### Calculated change in volume per atom, gap between filled and empty levels and distance to the site's neighbours of point defects in crystals that contain tin

The table lists the change in volume per atom, gap between filled and empty levels and distance to the site's neighbours of 8 point defects in crystals that contain tin, as calculated with HSE06 in the unnamed code.

| crystal | crystal structure | defect | change in volume (%) | gap between filled and empty levels (eV) | mean distance to neighbours (Å) |
|---|---|---|---|---|---|
| Ca2SnO4 | Pbam | Au-doped, cell of 28 atoms | 0.125 | 1.6 | 2.1386 |
| Ba2SnO4 | I4/mmm | P-doped, cell of 35 atoms | 5.126 | 1.4 | 2.4110 |
| Sn3PbTe4 | Cmmm | As-doped, cell of 32 atoms | −2.220 | 0.0 | 2.9715 |
| ZnHgSn2Sb4 | I-4 | Al-doped, cell of 32 atoms | −1.501 | 0.0 | 2.6896 |
| CaSnO3 | R-3 | P-doped, cell of 40 atoms | 3.326 | 1.9 | 2.5663 |
| SnO2 | rutile | 3.12% Se | 2.986 | 1.7 | 2.4273 |
| Ba3SnO | Pm-3m | N-doped, cell of 40 atoms | 0.575 | 0.0 | 2.6905 |
| SrSnO3 | Imma | 16.7% S | 12.275 | 2.2 | 2.4795 |

Of all entries, SrSnO3 with 16.7% S has the largest change in volume per atom, at 12.275 %, while As-doped Sn3PbTe4 has the smallest, at −2.220 %. Where the change in volume per atom is larger, the gap between filled and empty levels is mostly larger too. One exception is given by P-doped Ba2SnO4, whose change in volume per atom (5.126 %) is larger than that of SnO2 with 3.12% Se (2.986 %) while its gap between filled and empty levels (1.4 eV) is smaller than that of SnO2 with 3.12% Se (1.7 eV).